We calculated the density and maximum zone-centre phonon frequency without LO shift of 15 crystals that contain tantalum. The calculations used PBEsol and were run in VASP. The calculations do not give the mean atomic mass. It is derived from the formula of each crystal.

```
crystal      structure  density (g/cm³)  max. phonon at Γ, no LO shift (cm⁻¹)  mean atomic mass (u)
TaAg3       Cu3Au type           12.217                                   140                 126.1
Ta2Ag             Fmmm           15.076                                   176                 156.6
Ta2PtW          P4/mmm           18.714                                   190                 185.2
Ta2VMo3         P4/mmm           12.433                                   302                 116.8
TaAlOs2        Heusler           16.627                                   308                 147.1
Ta2AsP            Imm2           11.941                                   385                 116.9
TaVC              P3m1           11.078                                   669                  81.3
Ta6CN2           P-31m           15.640                                   711                 125.1
TaV3C4           Pm-3m            8.406                                   764                  47.7
Ba2TaAlO6        Fm-3m            7.602                                   772                  57.9
Li2Ta2PbO7      I4/mmm            8.106                                   774                  57.9
Ba2LaTaO6          R-3            7.169                                   775                  69.1
Li4TaAlO6         Amm2            4.356                                   835                  27.6
LiTaO3            Cmcm            5.606                                   878                  47.2
NaTaO3            Cmcm            7.067                                   941                  50.4
```

Of all crystals in the table, NaTaO3 has the highest maximum zone-centre phonon frequency without LO shift and TaAg3 the lowest. The mean atomic mass and the maximum zone-centre phonon frequency without LO shift tend to move in opposite directions. A higher mean atomic mass usually comes with a lower maximum zone-centre phonon frequency without LO shift.

Ba2LaTaO6 and TaV3C4 go against this. Ba2LaTaO6 has a higher mean atomic mass (69.1 u against 47.7 u), yet its maximum zone-centre phonon frequency without LO shift is higher (775 cm⁻¹ against 764 cm⁻¹). Ta2PtW and TaAg3 form one more exception. The mean atomic mass is higher for Ta2PtW (185.2 u) than for TaAg3 (126.1 u). The maximum zone-centre phonon frequency without LO shift, however, is higher for Ta2PtW. It is 190 cm⁻¹, compared with 140 cm⁻¹ for TaAg3. The mean atomic mass of TaAg3 is 126.1 u, close to the 125.1 u of Ta6CN2. The maximum zone-centre phonon frequency without LO shift, however, is 140 cm⁻¹ for TaAg3 and 711 cm⁻¹ for Ta6CN2. Of the crystals in the table, 6 contain oxygen. They average 829 cm⁻¹ in maximum zone-centre phonon frequency without LO shift. The remaining crystals average 405 cm⁻¹. Whether every crystal in this list can be made is not shown by these calculations. Some are known only on paper.